This table holds band gaps for 9 crystals of three elements. The values come from HSE03 calculations in the unnamed code. The structures were relaxed beforehand with LDA. Mean atomic mass comes from the formula, not from the calculations.

| crystal | band gap (eV) | mean atomic mass (u) |
|---|---|---|
| Cd3TeS2 (I4/mmm) | 0.00 | 88.2 |
| Fe2CuSe4 (spinel) | 0.00 | 70.2 |
| Ga2BiN3 (P3m1) | 0.19 | 65.1 |
| GaAlAs2 (P-4m2) | 1.76 | 61.6 |
| Ta3VO10 (Pm) | 2.75 | 53.8 |
| CrPdO2 (C2/m) | 0.00 | 47.6 |
| GaAlP2 (P-4m2) | 2.05 | 39.7 |
| GaAlN2 (P-4m2) | 4.11 | 31.2 |
| ZrTi3O8 (Cmmm) | 3.33 | 30.2 |

Moving one element down its group gives GaAlN2 4.11 eV, GaAlP2 2.05 eV, GaAlAs2 1.76 eV. The band gap falls throughout. As a rule, a larger band gap goes with a lower mean atomic mass in this table. One exception: Ga2BiN3 has a larger band gap than CrPdO2 (0.19 eV against 0.00 eV), while its mean atomic mass is higher (65.1 u against 47.6 u).